**Calculated substitution energy and distance to the site's neighbours of point defects in crystals that contain germanium**

In the table, calculated values of the substitution energy and distance to the site's neighbours are given for 10 point defects in crystals that contain germanium. The calculations were performed with MACE 0.3.16 at the MACE-MPA-0 level.

| crystal | crystal structure | defect | substitution energy (eV) | mean distance to neighbours (Å) |
|---|---|---|---|---|
| Si2GeC | P6_3mc | N-doped, cell of 32 atoms | -0.54 | 2.05 |
| GeSe2 | – | In-doped, sheet, cell of 36 atoms | -0.50 | 2.77 |
| Ta3SiGe5 | C2 | Nb-doped, cell of 27 atoms | -0.35 | 2.78 |
| CuAgHgGeTe4 | I-4 | Ga-doped, cell of 40 atoms | -0.22 | 2.74 |
| GeS | – | Cl-doped, sheet, cell of 32 atoms | -0.10 | 2.77 |
| Si2GeSn | P-4m2 | Ga-doped, +2% biaxial strain in the (001) plane, cell of 32 atoms | -0.03 | 2.45 |
| GeSn | P3m1 | Sb-doped, cell of 24 atoms | 0.12 | 2.84 |
| ZnGeP2 | I-42d | Ag-doped, cell of 40 atoms | 0.87 | 2.45 |
| Si7Ge | R3m | Co-doped, cell of 32 atoms | 1.18 | 2.23 |
| Mg2TiGeO6 | R3 | In-doped, cell of 40 atoms | 5.85 | 2.17 |

The substitution energy ranges from -0.54 eV for N-doped Si2GeC to 5.85 eV for In-doped Mg2TiGeO6. No clear relation between the substitution energy and the distance to the site's neighbours is apparent in this table.

All defects are neutral. Their energies are given for atoms exchanged with the pure elements.